**Results for indium vacancies, maximum shift of a host atom, defect formation energy and outward shift of the neighbours**

I calculated the maximum shift of a host atom, defect formation energy and outward shift of the neighbours of 7 indium vacancies with SevenNet-l3i5 in SevenNet. The results are in the table.

| crystal | crystal structure | defect | max. shift of a host atom (Å) | defect formation energy (eV) | mean outward shift of neighbours (Å) |
|---|---|---|---|---|---|
| ScInN2 | P3m1 | In vacancy, cell of 35 atoms | 0.436 | 4.99 | 0.26 |
| In3Sb2As | I-4m2 | In vacancy (next to 4 Sb), cell of 29 atoms | 0.377 | 0.89 | −0.37 |
| AlIn2P3 | P3m1 | In vacancy (site 2 of 2), cell of 23 atoms | 0.267 | 2.96 | −0.24 |
| ScInCu2O4 | P-3m1 | In vacancy, cell of 31 atoms | 0.251 | 5.57 | 0.14 |
| ScInO3 | R-3 | In vacancy, cell of 39 atoms | 0.194 | 7.06 | 0.18 |
| Na3In2Ag | Fd-3m | In vacancy, cell of 23 atoms | 0.115 | 0.72 | −0.04 |
| ZrTiInN | P-6m2 | In vacancy (next to 6 In and 6 Ti), cell of 31 atoms | 0.020 | 1.87 | 0.01 |

The In vacancy in ScInO3 has the highest defect formation energy in the table (7.06 eV). The lowest defect formation energy belongs to the In vacancy in Na3In2Ag (0.72 eV). In most cases, the crystal with the higher defect formation energy also has the larger outward shift of the neighbours. An exception is the In vacancy in In3Sb2As: its defect formation energy is higher than that of the In vacancy in Na3In2Ag (0.89 eV against 0.72 eV), yet its outward shift of the neighbours is smaller (−0.37 Å against −0.04 Å). Averaged over the 3 crystals that contain scandium, the defect formation energy is 5.87 eV, against 1.61 eV for the rest. The defects are neutral, and their energies are for atoms exchanged with the pure elements.